**Computed density, volume per atom and formation energy of crystals that contain carbon**

The density, volume per atom and formation energy in the following table are calculated values. They were obtained with GAM in VASP 6.6.1 for 8 crystals that contain carbon. The column with the mean atomic mass was not calculated in the simulations but taken from the formula of each crystal.

| crystal | structure | density (g/cm³) | mean atomic mass (u) | volume per atom (Å³) | formation energy (eV/atom) |
|---|---|---|---|---|---|
| Mn2FeP6C6 | P-31m | 2.872 | 28 | 16.328 | 0.6861 |
| Al6C3N2 | R-3m | 3.039 | 21 | 11.222 | 0.2971 |
| SrB2C2 | I4/mcm | 3.701 | 27 | 11.958 | -0.0156 |
| TiNb2CN2 | I4/mmm | 7.034 | 46 | 10.769 | -0.4177 |
| Nb2VCN2 | I4/mmm | 7.191 | 46 | 10.652 | -0.2272 |
| ZrNb2CN2 | I4/mmm | 7.630 | 53 | 11.501 | -0.3591 |
| Nb2MoCN2 | I4/mmm | 8.095 | 54 | 11.001 | -0.0220 |
| In2Co6CN | Fm-3m | 8.784 | 61 | 11.517 | 0.2452 |

The highest formation energy in the table belongs to Mn2FeP6C6 and the lowest formation energy to TiNb2CN2. As a tendency, a crystal with a larger volume per atom also has a higher formation energy. Not every pair fits. Take SrB2C2 (volume per atom 11.958 Å³, formation energy -0.0156 eV/atom) and Al6C3N2 (volume per atom 11.222 Å³, formation energy 0.2971 eV/atom): SrB2C2 has the larger volume per atom, yet its formation energy is lower. ZrNb2CN2 and In2Co6CN have nearly the same volume per atom (11.501 Å³ and 11.517 Å³), but their formation energy differs clearly: -0.3591 eV/atom against 0.2452 eV/atom.